Values of Poisson's ratio and transverse speed of sound obtained for crystals of three elements

The following table contains the Poisson's ratio and transverse speed of sound of 12 crystals of three elements. These values were obtained by calculation with LDA, run in CP2K 2026.2. The mean atomic mass was determined from the chemical formula and not from the calculations.

| crystal | Poisson's ratio | transverse speed of sound (km/s) | mean atomic mass (u) |
|---|---|---|---|
| SnSiO4 (F-43m) | 0.3938 | 3.055 | 35 |
| GaIn3As4 (P-43m) | 0.2917 | 2.309 | 89 |
| YInN2 (R-3m) | 0.2888 | 3.521 | 58 |
| TiCoAs (half-Heusler) | 0.2767 | 3.735 | 61 |
| Al4Sb3As (P-43m) | 0.2597 | 2.844 | 69 |
| Sn3Se2S (Immm) | 0.2548 | 2.419 | 91 |
| Ga4As3P (P-43m) | 0.2411 | 3.068 | 67 |
| Ca3AsCl3 (Pm-3m) | 0.2303 | 3.261 | 43 |
| Si6SnC (Pm) | 0.2289 | 4.484 | 37 |
| Ca2TeSe (P4/mmm) | 0.2274 | 2.763 | 72 |
| Ge5SnC6 (P31m) | 0.1738 | 4.951 | 46 |
| RbAsO3 (cubic perovskite) | 0.1455 | 4.488 | 42 |

Of the crystals in the table, Ge5SnC6 had the highest transverse speed of sound, at 4.951 km/s, and GaIn3As4 the lowest, at 2.309 km/s. On the whole, where the mean atomic mass was higher, the transverse speed of sound was lower.

This tendency did not hold for TiCoAs and SnSiO4. Although TiCoAs had the higher mean atomic mass (61 u against 35 u), its transverse speed of sound of 3.735 km/s was higher than the 3.055 km/s of SnSiO4. Another such case was found for Ge5SnC6 and Si6SnC. Of the two, Ge5SnC6 had the higher mean atomic mass, at 46 u compared with 37 u for Si6SnC, but its transverse speed of sound was higher, at 4.951 km/s against 4.484 km/s.